**Maximum atomic spin moment and volume per atom of crystals of two elements**

Below are 7 crystals of two elements with their maximum atomic spin moment and volume per atom, all computed at the revTPSS level using VASP 6.6.1.

<table>
<tr><th>crystal</th><th>max. spin moment of an atom (μB)</th><th>volume per atom (Å³)</th></tr>
<tr><td>MnPd (CsCl type)</td><td>3.932</td><td>14.614</td></tr>
<tr><td>AlCo (CsCl type)</td><td>0.000</td><td>11.235</td></tr>
<tr><td>MnAl (CsCl type)</td><td>1.877</td><td>12.422</td></tr>
<tr><td>FeNi (R-3m)</td><td>2.536</td><td>10.852</td></tr>
<tr><td>BeCo (CsCl type)</td><td>0.388</td><td>8.456</td></tr>
<tr><td>GdBi (rock salt)</td><td>6.715</td><td>31.574</td></tr>
<tr><td>CoPt (R-3m)</td><td>1.809</td><td>13.066</td></tr>
</table>

Crystals with a larger maximum atomic spin moment tend to have a larger volume per atom as well. Compare FeNi and CoPt: FeNi has the larger maximum atomic spin moment, 2.536 μB against 1.809 μB, yet its volume per atom of 10.852 Å³ is smaller than the 13.066 Å³ found for CoPt. Averaged over the 3 entries that contain cobalt, the maximum atomic spin moment is 0.732 μB. For the rest it is 3.765 μB.